The table lists the formation energy, mean nearest-neighbour distance and density of 6 crystals of space group R-3m, as calculated with MACE-MPA-0 in MACE 0.3.16. No calculation is involved in the mean atomic mass, which is given by the formula of each crystal.

| crystal | formation energy (eV/atom) | mean atomic mass (u) | mean nearest-neighbour distance (Å) | density (g/cm³) |
|---|---|---|---|---|
| Sr2SO | -2.4084 | 55.82 | 2.76 | 4.18 |
| TaNb4N5 | -0.9313 | 62.26 | 2.21 | 9.36 |
| Zn2SeS | -0.4551 | 60.45 | 2.60 | 5.60 |
| Al6Ni | -0.1299 | 31.51 | 2.68 | 3.41 |
| Zn4CdCoAu2 | -0.0462 | 103.35 | 2.60 | 11.06 |
| Al3Ag | -0.0276 | 47.20 | 2.81 | 4.70 |

A higher mean atomic mass is in general accompanied by a smaller mean nearest-neighbour distance. An exception is formed by Sr2SO and Al6Ni: Sr2SO has the higher mean atomic mass (55.82 u against 31.51 u), yet its mean nearest-neighbour distance is larger (2.76 Å against 2.68 Å). Values of mean nearest-neighbour distance extend from 2.21 Å, calculated for TaNb4N5, up to 2.81 Å, calculated for Al3Ag.